Table: surface energy and work function for films that contain zirconium

Here we have 15 films that contain zirconium. For each one the table gives the surface energy and work function. These are calculated values, from r2SCAN runs in VASP.

```
crystal	crystal structure	film	surface energy (J/m²)	work function (eV)
ZrNi(010)	Cmcm	19.7 Å	1.7	3.7
ZrSiSe(100)	P4/nmm	3.6 Å	1.0	4.7
ZrHfN2(11-20)	P-6m2	6.3 Å	2.6	3.9
ZrFe6Ge4(0001)	R-3m	13.1 Å	1.5	5.2
ZrHfCo4Si4(010)	C2/m	5.5 Å	2.8	4.5
ZrSiS(100)	P4/nmm	5.3 Å	1.9	4.5
ZrTi2CN2(110)	I4mm	8.7 Å	1.5	2.8
ZrCuSiP(100)	P4/nmm	5.3 Å	2.0	4.7
Zr2HfTiO8(010)	Cmmm	3.4 Å	2.1	5.7
ZrHfSi2(110)	P4/mmm	10.6 Å	1.1	4.5
MgZr(11-20)	R-3m	9.1 Å	1.4	3.3
ZrHfC2(10-10)	R-3m	5.7 Å	4.0	4.0
ZrTiSi3Ge(100)	C2	4.3 Å	1.4	4.0
ZrO(10-11)	P-62m	5.2 Å	1.7	3.1
ZrHf2CN(11-20)	R3m	9.7 Å	2.7	3.4
```

For ZrHfC2(10-10) the surface energy is 4.0 J/m². No crystal in the table goes above that. For ZrSiSe(100) it is 1.0 J/m², and none goes below. Now compare work function and surface energy. In this table there is no clear relation between them.